The following table gives volume per atom, band gap and lattice parameter c for each of 11 crystals of space group I-42d that contain selenium, as calculated at the r2SCAN level in the unnamed plane-wave code.

| crystal | volume per atom (Å³) | band gap (eV) | c (Å) |
|---|---|---|---|
| TlCuSe2 | 25.70 | 0.00 | 11.85 |
| InAgSe2 | 28.08 | 0.39 | 11.88 |
| GeSe2 | 28.20 | 1.99 | 9.53 |
| AlAgSe2 | 24.62 | 1.79 | 10.93 |
| GaAuSe2 | 24.54 | 0.00 | 11.22 |
| TlAgSe2 | 29.26 | 0.00 | 12.27 |
| SnSe2 | 32.49 | 1.70 | 10.50 |
| GaAgSe2 | 24.87 | 0.84 | 11.00 |
| MgHgSe2 | 27.82 | 1.21 | 12.19 |
| CaLa2Se4 | 26.57 | 2.22 | 9.12 |
| LiAlSe2 | 23.19 | 3.54 | 10.77 |

There is a general tendency for the lattice parameter c to be smaller in crystals whose band gap is larger. Against this trend, MgHgSe2 has a larger band gap than GaAuSe2 (1.21 eV versus 0.00 eV), and still the lattice parameter c of MgHgSe2 is larger: 12.19 Å against 11.22 Å. The same kind of deviation is seen between LiAlSe2 and GeSe2. The band gap of LiAlSe2 is larger than that of GeSe2 (3.54 eV and 1.99 eV), and yet the lattice parameter c of LiAlSe2 is larger, at 10.77 Å against 9.53 Å. Among these crystals, TlAgSe2 has the largest lattice parameter c (12.27 Å), while CaLa2Se4 has the smallest (9.12 Å). Each step down the group in the series AlAgSe2 10.93 Å, GaAgSe2 11.00 Å, InAgSe2 11.88 Å, TlAgSe2 12.27 Å brings a higher value of the lattice parameter c.